We calculated the volume per atom and density of 14 crystals that contain germanium. The method was PBE, and the runs were done in VASP. The mean atomic mass needs no calculation of this kind. You can read it off the formula.

```
crystal             volume per atom (Å³)  density (g/cm³)  mean atomic mass (u)
RhGe (rock salt)                   16.24              9.0                 87.77
GeI (rock salt)                    31.37              5.3                 99.77
GaGe2O4 (I4/mmm)                   12.12              5.5                 39.85
Ti2Nb2Ge (I4/mmm)                  18.43              6.4                 70.84
Hf2Ti2Ge3 (P4/mmm)                 22.34              7.1                 95.80
PtGe (P2_13)                       16.86             13.2                133.86
Ge2Sb (F-43m)                      25.39              5.8                 89.01
GeSn3Se (R3m)                      34.27              4.9                101.55
Ge7Sn (P-4m2)                      25.40              5.1                 78.39
TiMo3Ge8 (Pmmm)                    15.59              8.1                 76.40
Ge5SnSe6 (P-3m1)                   23.55              5.6                 79.64
SiGe3Sn2 (P6mm)                    24.70              5.4                 80.57
Zr2WGe2 (P-3m1)                    19.84              8.6                102.31
Ge4P (P6/mmm)                      26.03              4.1                 64.30
```

PtGe has the highest density here, 13.2 g/cm³. Ge4P has the lowest, 4.1 g/cm³. Now compare the volume per atom with the density. Crystals whose volume per atom is larger mostly have a lower density. This is a tendency, not a strict rule. Zr2WGe2 and GaGe2O4 break the pattern. The volume per atom of Zr2WGe2 is larger: 19.84 Å³ against 12.12 Å³. But its density is higher: 8.6 g/cm³ against 5.5 g/cm³. Density is mean atomic mass over volume per atom. Zr2WGe2 has the larger volume per atom. But its mean atomic mass is 102.31 u, against 39.85 u for GaGe2O4. That difference is big enough to make Zr2WGe2 denser than GaGe2O4.